The table that follows reports the defect formation energy, maximum shift of a host atom and outward shift of the neighbours of 15 point defects in crystals that contain platinum, each calculated with PBEsol in the unnamed code.

| crystal | crystal structure | defect | defect formation energy (eV) | max. shift of a host atom (Å) | mean outward shift of neighbours (Å) |
|---|---|---|---|---|---|
| BaPtSi3 | I4mm | Si vacancy (5-fold site), cell of 24 atoms | 1.6 | 0.33 | 0.320 |
| PtSbAs | P2_13 | As-on-Pt antisite, cell of 48 atoms | 2.6 | 0.13 | 0.104 |
| Hf2AlPt2Sb | I-42d | Sb-on-Al antisite, cell of 24 atoms | 1.8 | 0.07 | 0.071 |
| Al10Co3PtRh | Pm | Pt-on-Co antisite (next to 8 Al, 1 Co and 1 Rh), cell of 30 atoms | -0.6 | 0.11 | 0.067 |
| Ba4Ti2PtO10 | Cmce | O vacancy (next to 2 Ti), cell of 33 atoms | 5.9 | 0.34 | 0.036 |
| Ni2Pt2Si3Ge | Pm | Si vacancy (next to 4 Ni, 2 Pt and 2 Si), cell of 31 atoms | 1.8 | 0.13 | 0.032 |
| TiAlPt2 | P4/mmm | Al-on-Ti antisite, −1% biaxial strain in the (001) plane, cell of 48 atoms | 0.5 | 0.05 | 0.008 |
| Ni2Pt | Immm | Ni vacancy, cell of 26 atoms | 1.4 | 0.07 | -0.018 |
| MnNi9Pt2 | Cmmm | Ni vacancy (site 1 of 4), cell of 23 atoms | 1.6 | 0.12 | -0.022 |
| Ni3Pd2PtSi3 | Amm2 | Ni vacancy (site 1 of 2), cell of 35 atoms | 1.4 | 0.07 | -0.025 |
| CoCuPt2 | Pmmm | Pt vacancy, cell of 31 atoms | 2.1 | 0.09 | -0.051 |
| Fe12PdPt3 | I4/mmm | Pt vacancy (site 2 of 2), cell of 31 atoms | 3.1 | 0.08 | -0.069 |
| PdPt7Si7Ge | Pm | Pt vacancy (site 1 of 7), cell of 31 atoms | 2.1 | 0.36 | -0.112 |
| Ti2VPt | Heusler | Pt vacancy, cell of 31 atoms | 4.7 | 0.15 | -0.148 |
| La8Pt5Ir | I-4 | Pt-on-La antisite (next to 3 Pt), cell of 28 atoms | 0.8 | 0.77 | -0.708 |

Across these crystals, knowing the outward shift of the neighbours says little about the maximum shift of a host atom. The largest outward shift of the neighbours in the table belongs to the Si vacancy in BaPtSi3 (0.320 Å), and the smallest belongs to the Pt-on-La antisite in La8Pt5Ir (-0.708 Å). The defect energies are for neutral defects, where atoms are exchanged with the pure elements.